Using UPET, the density, formation energy and volume per atom of 18 crystals of three elements were calculated with PET-MAD-S 1.6+D3(BJ). The results are set out in the table below. The mean atomic mass is not a result of the calculations. It follows directly from the chemical formula.

\begin{tabular}{lrrrrr}
\hline
crystal & structure & density (g/cm³) & formation energy (eV/atom) & mean atomic mass (u) & volume per atom (Å³) \\
\hline
BiSbI6 & P312 & 5.4 & -0.722 & 137 & 41.668 \\
MgHgI4 & P2\_1/m & 5.1 & -1.004 & 122 & 40.090 \\
HgPbSe2 & P3m1 & 6.9 & -0.321 & 141 & 34.039 \\
Mg2Cd3Te5 & R3m & 5.0 & -0.753 & 102 & 33.943 \\
Bi3Te2Se & P3m1 & 8.0 & -0.290 & 160 & 33.062 \\
TiBr3Cl & P2 & 3.8 & -1.640 & 65 & 28.529 \\
GaInS2 & R3m & 4.4 & -0.766 & 62 & 23.696 \\
Al5InAs6 & P3m1 & 4.1 & -0.537 & 58 & 23.457 \\
GaAlAs2 & Cm & 4.5 & -0.518 & 62 & 22.521 \\
LiSbS2 & C2/c & 3.9 & -0.866 & 48 & 20.776 \\
Zn3SeS2 & Imm2 & 4.6 & -0.987 & 57 & 20.251 \\
Ba3CaF8 & Pm-3m & 4.7 & -4.230 & 50 & 17.919 \\
LiBrF & I4/mmm & 3.4 & -1.925 & 35 & 17.107 \\
Li6SbAs & P4/nmm & 3.3 & -0.796 & 30 & 15.211 \\
W2MoGe6 & C222 & 11.3 & 0.031 & 100 & 14.674 \\
BaMg2F6 & P-3m1 & 4.2 & -3.774 & 33 & 13.109 \\
VAlC2 & R3m & 3.6 & 0.064 & 25 & 11.638 \\
Ga3AlN4 & Amm2 & 5.5 & -0.961 & 37 & 11.036 \\
\hline
\end{tabular}

There is a tendency for volume per atom and mean atomic mass to go together: a larger volume per atom generally comes with a higher mean atomic mass. The tendency has exceptions. One is LiSbS2, which has a larger volume per atom than W2MoGe6 (20.776 Å³ against 14.674 Å³) but a mean atomic mass of 48 u, lower than the 100 u of W2MoGe6. Among the crystals listed, 3 contain fluorine. Their volume per atom averages 16.045 Å³, compared with 24.973 Å³ for the others.